**Mean nearest-neighbour distance, band gap, electron affinity and ionisation energy in a set of films that contain nitrogen**

The table gives calculated mean nearest-neighbour distance, band gap, electron affinity and ionisation energy for 12 films that contain nitrogen. The calculations were done in VASP at the PBEsol level.

| crystal | crystal structure | film | mean nearest-neighbour distance (Å) | band gap (eV) | electron affinity (eV) | ionisation energy (eV) |
|---|---|---|---|---|---|---|
| AlGa2N3(010) | Immm | 8.3 Å | 2.05 | 0.91 | 3.68 | 4.590 |
| ScAl2InN4(010) | – | 12 Å, Sc at the surface | 1.95 | 1.29 | 2.32 | 3.611 |
| InAlN2(11-20) | P3m1 | 6.6 Å | 1.90 | 1.16 | 4.33 | 5.495 |
| GaInN2(11-20) | P3m1 | 6.7 Å | 1.94 | 0.90 | 4.63 | 5.529 |
| YSc2InN4(100) | I4/mmm | 7.0 Å | 2.25 | 0.97 | 2.82 | 3.783 |
| Ta3N5(001) | Cmcm | 15.4 Å | 1.97 | 1.16 | 3.61 | 4.771 |
| In2AsN(11-20) | P3m1 | 5.8 Å | 2.24 | 0.35 | 4.64 | 4.985 |
| Li3N(10-10) | P6/mmm | 15.6 Å | 2.00 | 0.92 | 1.87 | 2.796 |
| GaB2N3(100) | Imm2 | 4.1 Å | 1.55 | 0.95 | 4.73 | 5.685 |
| RbC2N3(100) | Pbcm | 8.6 Å | 1.49 | 4.50 | 1.76 | 6.266 |
| Ga2AsN(010) | Cm | 5.3 Å | 2.02 | 1.16 | 4.21 | 5.368 |
| TaSeN(001) | P2_1/c | 11.2 Å | 2.17 | 0.17 | 5.44 | 5.613 |

In general, the electron affinity goes down as the band gap goes up, although not in every case. This does not hold for InAlN2(11-20) and Li3N(10-10), though: the band gap of InAlN2(11-20) is larger (1.16 eV compared with 0.92 eV), yet its electron affinity is larger than that of Li3N(10-10) (4.33 eV compared with 1.87 eV).